Calculated density and volume per atom of crystals that contain selenium

The table summarizes PET-OMat-S results from UPET for the density and volume per atom of 20 crystals that contain selenium.

```
crystal       structure  density (g/cm³)  volume per atom (Å³)
K5NaSe3           P-62m             2.22                37.813
Mg3SeS2            P3m1             2.46                24.340
Mg3SeS2           I-4m2             2.46                24.334
Na3SbSe3S           R3m             3.61                26.461
TaNbSe5            I4mm             3.91                40.574
Li2CdSiSe4          I-4             3.92                24.927
Mg3HgSe2S2         Pmm2             3.98                25.863
MgZnSe2             R3m             4.06                25.293
MgCdSe2            P3m1             4.31                28.402
MgNiSe2              Cm             4.47                22.390
Ba2Sr2TeSe3        P4mm             4.65                36.360
SrSnSe2            R-3m             5.04                30.033
Cd8TeSe4S3          R3m             5.11                29.207
ZnCd5Se5S            Cm             5.18                28.156
Cd3CoSe3S          Amm2             5.19                26.602
MgHg3Ge2Se8          C2             5.95                27.951
Ta2Se8I            I422             5.95                28.408
Sn2Pb4TeSeS4       Amm2             6.59                29.417
Hf2Pt2SeS7           Cm             6.68                21.771
HgPb3Se4           R-3m             8.27                28.567
```

The density spans from 2.22 g/cm³ for K5NaSe3 up to 8.27 g/cm³ for HgPb3Se4. Within this table, the volume per atom and the density show no clear relation to each other. A useful relation throughout is that density equals mean atomic mass over volume per atom. Taking the mass in u and the volume in Å³, a factor of 1.6605 converts the result to g/cm³. MgCdSe2 and HgPb3Se4 have nearly the same volume per atom (28.402 Å³ and 28.567 Å³), yet their density values differ clearly, at 4.31 g/cm³ and 8.27 g/cm³.